Calculations with PET-OMat-S in UPET provided the distance to the site's neighbours and change in volume per atom of the 12 point defects in crystals that contain cobalt collected in the following table.

```json
[
  {"crystal": "CoPt", "crystal structure": "P4/mmm", "defect": "25% Ir", "mean distance to neighbours (Å)": 2.659, "change in volume (%)": -1.13},
  {"crystal": "Co2Ni2WSi7", "crystal structure": "R3m", "defect": "14.3% Ga", "mean distance to neighbours (Å)": 2.646, "change in volume (%)": 1.32},
  {"crystal": "CoPtSiGe", "crystal structure": "Pm", "defect": "12.5% Ga", "mean distance to neighbours (Å)": 2.631, "change in volume (%)": 0.66},
  {"crystal": "CoNi2Si6", "crystal structure": "P-3m1", "defect": "As-doped, cell of 36 atoms", "mean distance to neighbours (Å)": 2.593, "change in volume (%)": 1.24},
  {"crystal": "ZrTiCoSi2", "crystal structure": "I-4m2", "defect": "20% Ta", "mean distance to neighbours (Å)": 2.576, "change in volume (%)": 0.70},
  {"crystal": "TiNbCo6", "crystal structure": "P4/mmm", "defect": "Ta-doped, cell of 32 atoms", "mean distance to neighbours (Å)": 2.567, "change in volume (%)": -0.08},
  {"crystal": "Co8Ni3Ir3", "crystal structure": "P3m1", "defect": "4.17% Fe", "mean distance to neighbours (Å)": 2.540, "change in volume (%)": 0.16},
  {"crystal": "CoNi3MoSi7", "crystal structure": "R3m", "defect": "Sn-doped, cell of 36 atoms", "mean distance to neighbours (Å)": 2.498, "change in volume (%)": 2.37},
  {"crystal": "CoMoSi", "crystal structure": "half-Heusler", "defect": "25% Al", "mean distance to neighbours (Å)": 2.456, "change in volume (%)": 1.34},
  {"crystal": "TaCo2", "crystal structure": "cubic Laves", "defect": "Cu-doped, cell of 24 atoms", "mean distance to neighbours (Å)": 2.396, "change in volume (%)": 0.45},
  {"crystal": "FeCoMo4B4", "crystal structure": "P4/m", "defect": "25% Ga", "mean distance to neighbours (Å)": 2.239, "change in volume (%)": 10.85},
  {"crystal": "CoF2", "crystal structure": "P4_2/mnm", "defect": "Al-doped, −1.6% biaxial strain in the (001) plane, cell of 24 atoms", "mean distance to neighbours (Å)": 1.833, "change in volume (%)": -1.55}
]
```

Within this table, the change in volume per atom and the distance to the site's neighbours show no clear relation to each other. The largest distance to the site's neighbours in the table belongs to CoPt with 25% Ir, with 2.659 Å. The smallest distance to the site's neighbours is that of Al-doped CoF2, with 1.833 Å.